# Point defects in crystals that contain titanium: distance to the site's neighbours and change in volume per atom

Here we have 10 point defects in crystals that contain titanium, and the table gives their distance to the site's neighbours and change in volume per atom as we calculate them with CHGNet 0.3.0 in the chgnet package.

```
crystal    crystal structure                                           defect  mean distance to neighbours (Å)  change in volume (%)
Ba2TiSnO6              Fm-3m                       Sb-doped, cell of 40 atoms                           2.0380                   0.1
Zr2HfTiO8               C222                                          4.17% N                           2.0630                   0.3
NaTiO2                   R3m                       Zr-doped, cell of 28 atoms                           2.1496                   2.8
Ti4C3                   C2/m  25% Pb, +3% biaxial strain in the (10-10) plane                           2.1970                  12.7
Hf3TiN4                 R-3m                                          6.25% C                           2.2571                   0.4
Hf2TiNbN4             Pmn2_1                                           25% Na                           2.3089                  -0.4
TiHClO                  Pmm2                                            25% S                           2.3454                  -0.7
Ti5Ge3O             P6_3/mcm                       Mn-doped, cell of 36 atoms                           2.5740                  -1.4
Ti2O               CdI2 type                                          5.56% W                           2.5969                   2.8
HfTiPb2O6               Pmm2                                         16.7% Cl                           2.9535                  19.5
```

HfTiPb2O6 with 16.7% Cl has the largest change in volume per atom in the table, 19.5 %, and Mn-doped Ti5Ge3O has the smallest, -1.4 %. Distance to the site's neighbours goes up and down with no clear relation to change in volume per atom in these crystals.